Substitution energy and maximum gap near the Fermi level across point defects in crystals that contain oxygen

For 13 point defects in crystals that contain oxygen I calculated the substitution energy and maximum gap near the Fermi level with PBEsol, using ABINIT 10.8.3, and collected the results below.

| crystal | crystal structure | defect | substitution energy (eV) | max. gap near the Fermi level (eV) |
|---|---|---|---|---|
| SnSO | P2_13 | Ta-doped, cell of 24 atoms | -3.22 | 0.326 |
| AlInCdO4 | R3m | Ge-doped, cell of 28 atoms | 3.76 | 0.836 |
| GaIn3O6 | R3 | Ge-doped, cell of 40 atoms | 1.05 | 1.127 |
| HfSn3O8 | P2/m | Bi-doped, cell of 24 atoms | 2.74 | 1.129 |
| Zn2SiO4 | I-42d | Sb-doped, cell of 28 atoms | 6.17 | 1.525 |
| TaNbO5 | Pmc2_1 | Cl-doped, cell of 28 atoms | 2.81 | 1.960 |
| TiO2 | I4_1/amd | Hf-doped, −1% biaxial strain in the (001) plane, cell of 30 atoms | -1.07 | 2.368 |
| Li2HfMoO6 | R3 | Nb-doped, cell of 40 atoms | -0.40 | 2.493 |
| Li2TaNbO6 | R3 | Mo-doped, cell of 40 atoms | 3.95 | 2.540 |
| HfSnO4 | Cmmm | Y-doped, −0.8% biaxial strain in the (010) plane, cell of 24 atoms | 3.12 | 2.664 |
| SrCrO4 | P2_1/c | Ba-doped, cell of 24 atoms | 0.00 | 2.838 |
| Mg3Zn2O5 | C2/m | Li-doped, cell of 30 atoms | 0.12 | 3.015 |
| AlGaO3 | R3c | Si-doped, cell of 40 atoms | 3.44 | 3.626 |

Si-doped AlGaO3 has the largest maximum gap near the Fermi level in the table at 3.626 eV, and Ta-doped SnSO the smallest at 0.326 eV. Maximum gap near the Fermi level and substitution energy don't follow each other in any obvious way here. Nb-doped Li2HfMoO6 and Mo-doped Li2TaNbO6 are close in maximum gap near the Fermi level, 2.493 eV against 2.540 eV. In substitution energy they sit well apart, -0.40 eV against 3.95 eV. For the defect energies, atoms are exchanged with the pure elements, and the defects carry no charge.